### Calculated volume per atom and density of crystals of space group Fm-3m

For 14 crystals of space group Fm-3m, we calculated the volume per atom and density with LDA in VASP, and the results are collected in the table below. The column of mean atomic masses follows from the composition alone and required no calculation.

| crystal | volume per atom (Å³) | mean atomic mass (u) | density (g/cm³) |
|---|---|---|---|
| K3Ba | 61.9 | 64 | 1.7 |
| K3Na | 55.0 | 35 | 1.1 |
| Ba3Sr | 52.7 | 125 | 3.9 |
| Y3Mg | 27.3 | 73 | 4.4 |
| MgSc3 | 22.1 | 40 | 3.0 |
| ScAu3 | 17.2 | 159 | 15.3 |
| ScAg3 | 17.0 | 92 | 9.0 |
| Ti3Ta | 16.1 | 81 | 8.3 |
| Ta3Ru | 16.0 | 161 | 16.7 |
| Au3Pd | 16.0 | 174 | 18.1 |
| ScCu3 | 13.2 | 59 | 7.4 |
| K2LiAsF6 | 12.7 | 27 | 3.6 |
| Fe3Ge | 10.8 | 60 | 9.2 |
| AlFe3 | 10.6 | 49 | 7.6 |

There is a clear tendency for the density to be higher in crystals whose mean atomic mass is higher. Exceptions do occur. Ba3Sr has a higher mean atomic mass than Fe3Ge (125 u against 60 u), yet its density is lower (3.9 g/cm³ against 9.2 g/cm³). Despite heavier atoms, Ba3Sr falls below Fe3Ge in density. Each atom of Ba3Sr occupies 52.7 Å³, compared with 10.8 Å³ in Fe3Ge, and since density is mean atomic mass over volume per atom, this larger volume decides the comparison. A further exception is K3Ba compared with AlFe3: its mean atomic mass is higher (64 u against 49 u), yet its density is lower (1.7 g/cm³ against 7.6 g/cm³). The lower density of K3Ba compared with AlFe3, despite its heavier atoms, follows from its volume per atom of 61.9 Å³ against 10.6 Å³. As density equals mean atomic mass divided by volume per atom, the larger volume accounts for the difference. A steady rise of the density is seen when one element is replaced by the next heavier one of its group: ScCu3 7.4 g/cm³, ScAg3 9.0 g/cm³, ScAu3 15.3 g/cm³. Of the crystals in the table, 3 contain potassium. Their mean density is 2.1 g/cm³, whereas that of the others is 9.4 g/cm³. Among the crystals listed, the highest density is found for Au3Pd, at 18.1 g/cm³, while K3Na has the lowest, at 1.1 g/cm³.